This memo covers 15 point defects in crystals that contain tantalum. For each, defect formation energy and maximum shift of a host atom were calculated with PBEsol, using VASP 6.6.1.

| crystal | crystal structure | defect | defect formation energy (eV) | max. shift of a host atom (Å) |
|---|---|---|---|---|
| Zr2Ta3 | R-3m | Zr vacancy, cell of 34 atoms | 0.448 | 1.044 |
| Ba2LaTaCu2O8 | P4/mmm | Ta-on-Cu antisite, cell of 28 atoms | -4.220 | 0.254 |
| Ba2ZrTaO6 | Fm-3m | Ta vacancy, cell of 39 atoms | 5.670 | 0.228 |
| Ba2TaAlO6 | P4/mmm | Al vacancy, cell of 39 atoms | 10.470 | 0.220 |
| Ti2TaNbRu4 | R-3m | Ru-on-Ta antisite, cell of 32 atoms | 1.097 | 0.200 |
| TiTaSi4 | Amm2 | Ti-on-Si antisite (site 3 of 4), cell of 30 atoms | 0.440 | 0.147 |
| Ta5NbC3N3 | Imm2 | N vacancy (next to 5 Ta), cell of 35 atoms | 2.852 | 0.112 |
| TaNbVC3 | P3m1 | V-on-Nb antisite, cell of 24 atoms | 0.399 | 0.110 |
| Zr3TaC4 | R-3m | Zr vacancy (site 2 of 2), cell of 31 atoms | 9.235 | 0.086 |
| Ta2V | I4/mmm | V vacancy, cell of 26 atoms | 2.435 | 0.086 |
| Sr2TaAlO6 | Fm-3m | Al-on-Ta antisite, cell of 40 atoms | 4.818 | 0.077 |
| Ta2Si | I4/mcm | Si vacancy, cell of 23 atoms | 1.821 | 0.073 |
| TaAl2C2 | P6_3/mmc | Al-on-Ta antisite, cell of 40 atoms | 1.389 | 0.051 |
| Ta2CoNiSi2 | R3m | Co-on-Ni antisite, cell of 24 atoms | -0.943 | 0.023 |
| TaNb2CN2 | P-6m2 | Nb-on-Ta antisite, +1.5% biaxial strain in the (0001) plane, cell of 24 atoms | -0.049 | 0.012 |

The Al vacancy in Ba2TaAlO6 has the highest defect formation energy in the table, at 10.470 eV. The Ta-on-Cu antisite in Ba2LaTaCu2O8 has the lowest, at -4.220 eV. There is no clear trend between the defect formation energy and the maximum shift of a host atom here. The Zr vacancy in Zr2Ta3 and the Ti-on-Si antisite in TiTaSi4 have nearly the same defect formation energy (0.448 eV and 0.440 eV). Their maximum shift of a host atom differs clearly: 1.044 Å against 0.147 Å.

Note on defects: neutral charge, with atoms exchanged with the pure elements.